Calculated outward shift of the neighbours, defect formation energy and maximum shift of a host atom of point defects in crystals that contain bismuth

Calculations with PBE+D3(BJ) in VASP provided the outward shift of the neighbours, defect formation energy and maximum shift of a host atom for the 12 point defects in crystals that contain bismuth in the following table.

<table>
<tr><th>crystal</th><th>crystal structure</th><th>defect</th><th>mean outward shift of neighbours (Å)</th><th>defect formation energy (eV)</th><th>max. shift of a host atom (Å)</th></tr>
<tr><td>Bi2Sb2Te5S</td><td>C2/m</td><td>Te vacancy (next to 4 Bi and 2 Sb), cell of 29 atoms</td><td>-0.209</td><td>1.6</td><td>0.29</td></tr>
<tr><td>Bi4Se3</td><td>R-3m</td><td>Se vacancy (3-fold site), +0.8% biaxial strain in the (0001) plane, cell of 27 atoms</td><td>-0.174</td><td>1.4</td><td>0.18</td></tr>
<tr><td>Bi6TeSe5</td><td>P3m1</td><td>Se vacancy (site 5 of 5), cell of 35 atoms</td><td>-0.133</td><td>1.8</td><td>0.14</td></tr>
<tr><td>BiSbTe3</td><td>P2_1/m</td><td>Te vacancy (next to 3 Bi and 3 Sb), cell of 29 atoms</td><td>-0.125</td><td>1.9</td><td>0.51</td></tr>
<tr><td>BiSeI</td><td>Pnma</td><td>I vacancy, cell of 23 atoms</td><td>-0.102</td><td>2.4</td><td>0.17</td></tr>
<tr><td>BiSb3Te4S2</td><td>R3m</td><td>S vacancy (next to 3 Sb), cell of 29 atoms</td><td>-0.075</td><td>1.7</td><td>0.11</td></tr>
<tr><td>Bi3SbTe5S</td><td>Cm</td><td>Bi vacancy (site 3 of 3), cell of 29 atoms</td><td>-0.007</td><td>2.3</td><td>0.31</td></tr>
<tr><td>Bi4SeS</td><td>P-3m1</td><td>S vacancy, cell of 35 atoms</td><td>-0.004</td><td>1.2</td><td>0.21</td></tr>
<tr><td>BiSb3Te3Se3</td><td>R3m</td><td>Sb-on-Se antisite (next to 3 Bi and 3 Sb), cell of 30 atoms</td><td>0.027</td><td>1.4</td><td>0.12</td></tr>
<tr><td>BiSbSe3</td><td>R3m</td><td>Sb vacancy, cell of 34 atoms</td><td>0.042</td><td>2.3</td><td>0.12</td></tr>
<tr><td>BiSb3Te6</td><td>Cm</td><td>Bi-on-Sb antisite (site 3 of 3), cell of 30 atoms</td><td>0.050</td><td>-0.2</td><td>0.07</td></tr>
<tr><td>Bi2Sb2Te5Se</td><td>R3m</td><td>Bi-on-Sb antisite (next to 6 Te), cell of 30 atoms</td><td>0.054</td><td>-0.3</td><td>0.07</td></tr>
</table>

The outward shift of the neighbours ranges from -0.209 Å for the Te vacancy in Bi2Sb2Te5S to 0.054 Å for the Bi-on-Sb antisite in Bi2Sb2Te5Se. Crystals with a larger maximum shift of a host atom mostly have a smaller outward shift of the neighbours. Compared with the Se vacancy in Bi6TeSe5, the Bi vacancy in Bi3SbTe5S has the larger maximum shift of a host atom (0.31 Å against 0.14 Å), but its outward shift of the neighbours, -0.007 Å, is larger than the -0.133 Å of the Se vacancy in Bi6TeSe5.